Films that contain antimony, calculated surface energy and band gap

The 8 films that contain antimony in the table come with their surface energy and band gap. These are PBE results from GPAW with local orbitals.

| crystal | crystal structure | film | surface energy (J/m²) | band gap (eV) |
|---|---|---|---|---|
| Ga5Sb2As3(100) | C2 | 4.7 Å | 0.79 | 0.00 |
| GaIn2Sb3(100) | I-4m2 | 6.9 Å | 0.43 | 0.24 |
| GaSb(11-20) | wurtzite | 4.4 Å | 0.36 | 1.39 |
| BiSb3Te5Se(010) | Cm | 8.5 Å | 0.34 | 0.84 |
| InSb3Te4Se2(010) | Cm | 8.4 Å | 0.26 | 1.05 |
| GaInSbAs(010) | Pmm2 | 6.6 Å | 0.48 | 0.00 |
| Ga5Sb4As(100) | Imm2 | 8.7 Å | 0.48 | 0.70 |
| Cu2Sb(001) | P4/nmm | 6.2 Å | 0.59 | 0.00 |

On the whole, the band gap is smaller in crystals whose surface energy is higher. The tendency does not hold for GaSb(11-20) compared with BiSb3Te5Se(010). GaSb(11-20) has the higher surface energy, 0.36 J/m² against 0.34 J/m². Its band gap of 1.39 eV is still larger than the 0.84 eV of BiSb3Te5Se(010). The 3 crystals that contain arsenic have a mean band gap of 0.23 eV. The others average 0.70 eV.